Films with (11-20) faces: electron affinity, minimum direct gap and ionisation energy

The table below lists the electron affinity, minimum direct gap and ionisation energy of 14 films with (11-20) faces, calculated with HSE06@PBE in GPAW. The geometries used here come from an earlier relaxation with LDA.

| crystal | crystal structure | film | electron affinity (eV) | minimum direct gap (eV) | ionisation energy (eV) |
|---|---|---|---|---|---|
| LiZnSb(11-20) | P6_3mc | 4.3 Å | 3.1 | 1.39 | 4.50 |
| Al2Ga2In2As5N(11-20) | – | 8 Å, N at the surface | 3.9 | 1.55 | 5.45 |
| Zn2CdSe3(11-20) | P3m1 | 8.1 Å | 3.6 | 2.71 | 6.30 |
| Zn2SeS(11-20) | P3m1 | 9.6 Å | 3.1 | 3.40 | 6.52 |
| Na2BrCl(11-20) | R-3m | 4.0 Å | 1.8 | 5.33 | 7.14 |
| MgZnSe2(11-20) | R3m | 8.1 Å | 3.2 | 3.36 | 6.58 |
| AlGaO3(11-20) | R3c | 4.9 Å | 4.3 | 3.84 | 8.10 |
| Ga2AsP(11-20) | R3m | 9.7 Å | 4.1 | 1.87 | 5.46 |
| Sr2CaF6(11-20) | P-3m1 | 5.9 Å | 0.8 | 7.28 | 8.09 |
| GaAlN2(11-20) | P3m1 | 7.8 Å | 3.0 | 3.49 | 6.50 |
| YAlO3(11-20) | P3m1 | 9.9 Å | 1.5 | 4.43 | 5.90 |
| NaYAsBr(11-20) | R3m | 8.2 Å | 2.3 | 2.36 | 4.64 |
| Pb2SeS(11-20) | R3m | 4.2 Å | 3.0 | 2.42 | 5.20 |
| BN(11-20) | wurtzite | 3.8 Å | 3.5 | 4.17 | 7.00 |

- On the whole, the minimum direct gap follows the ionisation energy: where the ionisation energy is higher, the minimum direct gap is usually larger too.
- An exception is MgZnSe2(11-20): its ionisation energy (6.58 eV) is higher than that of YAlO3(11-20) (5.90 eV), yet its minimum direct gap (3.36 eV) is smaller than that of YAlO3(11-20) (4.43 eV).
- The minimum direct gap ranges from 1.39 eV for LiZnSb(11-20) to 7.28 eV for Sr2CaF6(11-20).
- Although the ionisation energy is almost identical for AlGaO3(11-20) (8.10 eV) and Sr2CaF6(11-20) (8.09 eV), the minimum direct gap differs markedly: 3.84 eV against 7.28 eV.
- A mean minimum direct gap of 1.93 eV is found for the 3 crystals that contain arsenic, compared with 3.80 eV for the remainder.